I used UPET with PET-OMat-S to calculate the density and volume per atom of 13 crystals that contain lanthanum. The table collects the results. Unlike the other columns, the mean atomic mass comes from the formula, not from the calculations.

| crystal | structure | density (g/cm³) | volume per atom (Å³) | mean atomic mass (u) |
|---|---|---|---|---|
| LaAl2P | P6_222 | 4.259 | 21.820 | 56 |
| LaB6 | Pm-3m | 4.717 | 10.247 | 29 |
| KSrLaWO6 | F-43m | 5.648 | 16.037 | 55 |
| LaYAl2O6 | Imm2 | 5.807 | 10.803 | 38 |
| KLaSn2O6 | Amm2 | 6.112 | 13.895 | 51 |
| La3LuO6 | Pm | 7.116 | 16.047 | 69 |
| LaSn3 | Cu3Au type | 7.354 | 27.946 | 124 |
| LaCuAg | P-6m2 | 7.477 | 22.972 | 103 |
| LaNiAg | P-6m2 | 7.536 | 22.436 | 102 |
| La2Pb | P6_3/mmc | 8.088 | 33.193 | 162 |
| LaBi3 | Cu3Au type | 10.044 | 31.652 | 191 |
| LaPt2Si2 | P4/nmm | 10.530 | 18.459 | 117 |
| LaScIr4 | F-43m | 14.482 | 18.207 | 159 |

- The volume per atom ranges from 10.247 Å³ for LaB6 to 33.193 Å³ for La2Pb.
- Crystals with a larger volume per atom mostly have a higher mean atomic mass as well.
- One deviation concerns LaCuAg and LaScIr4: with 22.972 Å³ against 18.207 Å³, LaCuAg has the larger volume per atom, yet its mean atomic mass, 103 u, is lower than the 159 u of LaScIr4.
- The same break occurs between LaNiAg and LaPt2Si2, too. In my data LaNiAg has a volume per atom of 22.436 Å³ and LaPt2Si2 one of 18.459 Å³, so the volume per atom of LaNiAg is larger. Even so, the mean atomic mass of LaNiAg comes out at 102 u, which is lower than the 117 u of LaPt2Si2.
- I split the table into the 4 crystals that contain oxygen and the others. The mean volume per atom is 14.195 Å³ for the first group and 22.992 Å³ for the second.

I cannot tell from these calculations whether every crystal listed here can be made. Some are known only on paper.